Crystals of four elements: formation energy and density of states near the Fermi level

The table below lists the formation energy and density of states near the Fermi level of 11 crystals of four elements, calculated with PBEsol in Quantum ESPRESSO. The mean atomic mass is not a result of the calculations. It follows directly from the chemical formula.

```
crystal            formation energy (eV/atom)  mean atomic mass (u)  DOS within 0.2 eV of the Fermi level (states/eV per atom)
Al4AsPN2 (P-42m)                       -0.673                    30                                                       0.16
Ca2TiVO6 (P4/mmm)                      -3.010                    27                                                       0.25
Hf2Nb2CN3 (Pm)                         -1.441                    75                                                       0.31
NiIrSiGe (Pmc2_1)                      -0.519                    88                                                       0.32
ZrHfTiN3 (I4mm)                        -1.930                    60                                                       0.34
FeNiRuSi6 (Imm2)                       -0.433                    43                                                       0.34
NiCu3Ag2Sn2 (Pm)                        0.011                    88                                                       0.35
LiMn2AgO4 (Pmm2)                       -1.386                    36                                                       0.37
Al4Ni4CuIr (Cm)                        -0.574                    60                                                       0.42
NaLiTi2O4 (C2/m)                       -2.609                    24                                                       0.44
Co4NiCu2Pt (P2/m)                       0.097                    77                                                       1.15
```

A higher formation energy mostly goes with a higher mean atomic mass in this table. An exception: Al4AsPN2 has a higher formation energy than ZrHfTiN3 (-0.673 eV/atom and -1.930 eV/atom), but the mean atomic mass of Al4AsPN2, 30 u, is lower than that of ZrHfTiN3, 60 u. Split the table into the 3 crystals that contain titanium and the rest. The mean formation energy is -2.516 eV/atom for the first group and -0.615 eV/atom for the second. The formation energy ranges from -3.010 eV/atom for Ca2TiVO6 to 0.097 eV/atom for Co4NiCu2Pt.